For 7 films with (10-10) faces, the table gives the work function, surface energy and density of states near the Fermi level as calculated with PBEsol in Quantum ESPRESSO 7.5.

| crystal | crystal structure | film | work function (eV) | surface energy (J/m²) | DOS within 0.2 eV of the Fermi level (states/eV per atom) |
|---|---|---|---|---|---|
| V2C(10-10) | CdI2 type | 5.0 Å | 3.4 | 3.63 | 1.3 |
| TaCu(10-10) | R-3m | 5.6 Å | 4.5 | 2.15 | 0.9 |
| HfTiC2(10-10) | R-3m | 4.6 Å | 4.0 | 4.31 | 0.8 |
| NbW2(10-10) | P-3m1 | 11.7 Å | 4.3 | 3.61 | 0.6 |
| NiTe2(10-10) | CdI2 type | 9.9 Å | 4.8 | 0.62 | 0.5 |
| Al2Cu(10-10) | CdI2 type | 4.9 Å | 4.4 | 1.18 | 0.5 |
| HfAl2(10-10) | P6_3/mmc | 13.5 Å | 4.0 | 1.86 | 0.5 |

As a tendency, a smaller work function is found together with a higher surface energy. Compared with HfAl2(10-10), NbW2(10-10) has the higher surface energy (3.61 J/m² against 1.86 J/m²), yet its work function is larger, at 4.3 eV against 4.0 eV. In the table, the largest work function belongs to NiTe2(10-10) (4.8 eV) and the smallest work function to V2C(10-10) (3.4 eV). A pair with similar surface energy but clearly different work function is V2C(10-10) (3.63 J/m², 3.4 eV) and NbW2(10-10) (3.61 J/m², 4.3 eV).